## Computed bulk modulus, elastic constant C44, Young's modulus and elastic constant C11 of crystals of two elements

This table records the calculated bulk modulus, elastic constant C44, Young's modulus and elastic constant C11 for 6 crystals of two elements. All calculations were done with SCAN in VASP.

```
crystal             bulk modulus (GPa)  C44 (GPa)  Young's modulus (GPa)  C11 (GPa)
HfO2 (P4_2/mnm)                    241        114                  296.3      303.8
ZrRu (CsCl type)                   196         76                  244.0      370.4
AlAs (zinc blende)                  77         58                  114.5      119.6
GaAs (zinc blende)                  68         47                   97.0      106.1
InAs (zinc blende)                  58         36                   68.1       79.8
HgSe (zinc blende)                  51         21                   37.6       60.7
```

- The highest bulk modulus in the table was found for HfO2 (241 GPa), the lowest bulk modulus for HgSe (51 GPa).
- The order of the crystals by Young's modulus matched their order by bulk modulus exactly.
- Splitting the table gave a mean bulk modulus of 68 GPa for the 3 crystals that contain arsenic and of 163 GPa for the rest.